Below are 10 films that contain selenium with their minimum direct gap and electron affinity, each calculated with PW91 using GPAW 26.7.0. The calculations use crystal structures relaxed beforehand with another method, PBEsol.

| crystal | crystal structure | film | minimum direct gap (eV) | electron affinity (eV) |
|---|---|---|---|---|
| Zn2TeSe(11-20) | P3m1 | 4.1 Å | 3.0 | 2.7 |
| Te3Se2O10(001) | – | 9 Å, Se at the surface | 2.6 | 3.8 |
| Zn2SeS(11-20) | R3m | 7.8 Å | 2.2 | 3.7 |
| Be3Te2Se(110) | – | 12 Å, Se at the surface | 2.1 | 3.6 |
| Bi2SeO2(101) | I4/mmm | 3.7 Å | 1.9 | 3.2 |
| Zn6Te5Se(100) | C2 | 6.4 Å | 1.7 | 3.6 |
| Ti4SeO7(100) | – | 12 Å, Se at the surface | 1.3 | 5.4 |
| ZnCdHgSe3(11-20) | P3m1 | 6.3 Å | 1.3 | 4.3 |
| PbSe(001) | rock salt | 15.3 Å | 0.6 | 3.8 |
| Sc2GeTe3Se(100) | Imm2 | 14.3 Å | 0.5 | 4.3 |

Crystals with a larger electron affinity tend to have a smaller minimum direct gap, though not in every case. Compared with Bi2SeO2(101), Te3Se2O10(001) has a larger electron affinity (3.8 eV against 3.2 eV) and still a minimum direct gap that is larger (2.6 eV against 1.9 eV).